The table lists the Poisson's ratio, bulk modulus and shear modulus of 10 crystals of space group Cm, all calculated with SevenNet-l3i5 in SevenNet.

```
crystal,Poisson's ratio,bulk modulus (GPa),shear modulus (GPa)
Hf3Nb4C3N4,0.294,256,122.40
Al2Ga2GeO8,0.282,158,80.13
Mg2TiSn3O10,0.314,135,57.48
La4B2N3O2,0.338,135,49.03
In2SiSnO7,0.320,106,43.41
Zn4CdSnO6,0.403,98,20.26
AlGa3In2Sb6,0.294,33,15.80
Cd6TeSe2S3,0.366,47,13.85
Mg2Cd3Te4Se,0.342,35,12.37
ZnCdHg4Te3Se3,0.358,38,11.80
```

Sorting the table by shear modulus shows the bulk modulus increasing for the most part. A departure from this is found for AlGa3In2Sb6 and ZnCdHg4Te3Se3. Although the shear modulus of AlGa3In2Sb6 is higher (15.80 GPa versus 11.80 GPa), its bulk modulus is lower (33 GPa versus 38 GPa).